Results for ruthenium-doped crystals, change in volume per atom, substitution energy and distance to the site's neighbours

This log entry collects the change in volume per atom, substitution energy and distance to the site's neighbours of 13 ruthenium-doped crystals, calculated at the r2SCAN level in the unnamed code.

```
crystal    crystal structure                      defect  change in volume (%)  substitution energy (eV)  mean distance to neighbours (Å)
InP              zinc blende  Ru-doped, cell of 32 atoms                  -1.9                     1.836                           2.2814
SnS2                   Fd-3m  Ru-doped, cell of 24 atoms                  -1.5                     0.720                           2.4022
Ta2O5                   Cmmm  Ru-doped, cell of 28 atoms                  -1.0                     8.042                           1.9448
ZrO2                  P2_1/c  Ru-doped, cell of 24 atoms                  -0.8                     9.004                           2.1497
TaNbC2                 P-6m2  Ru-doped, cell of 36 atoms                  -0.6                     2.426                           2.1778
MoP2                  Cmc2_1  Ru-doped, cell of 36 atoms                  -0.4                     0.777                           2.4931
ThIr3B2               P6/mmm  Ru-doped, cell of 36 atoms                  -0.2                     0.239                           2.2578
YTaO4                   P2/c  Ru-doped, cell of 24 atoms                   0.0                     7.902                           1.9776
Cu2ZnSnS4              I-42m  Ru-doped, cell of 40 atoms                   0.1                     2.792                           2.2572
ZrV2             cubic Laves  Ru-doped, cell of 24 atoms                   0.3                    -2.457                           2.5449
Al2O3                   R-3c  Ru-doped, cell of 70 atoms                   1.1                     7.064                           2.0281
Fe2CoGe                F-43m  Ru-doped, cell of 32 atoms                   1.3                     0.818                           2.5096
TaCo2            cubic Laves  Ru-doped, cell of 24 atoms                   1.4                    -0.093                           2.4574
```

At the top of the range sits Ru-doped ZrV2, with a distance to the site's neighbours of 2.5449 Å. Ru-doped Ta2O5 is at the bottom with 1.9448 Å. Crystals with a larger distance to the site's neighbours tend to have a lower substitution energy, though not in every case. An exception is Ru-doped Fe2CoGe against Ru-doped ThIr3B2. Its distance to the site's neighbours is larger (2.5096 Å against 2.2578 Å), yet its substitution energy is higher (0.818 eV against 0.239 eV). Among the 4 crystals that contain oxygen, the mean distance to the site's neighbours comes to 2.0251 Å, while the others have a mean of 2.3757 Å. The defects are neutral, and their energies are for atoms exchanged with the pure elements.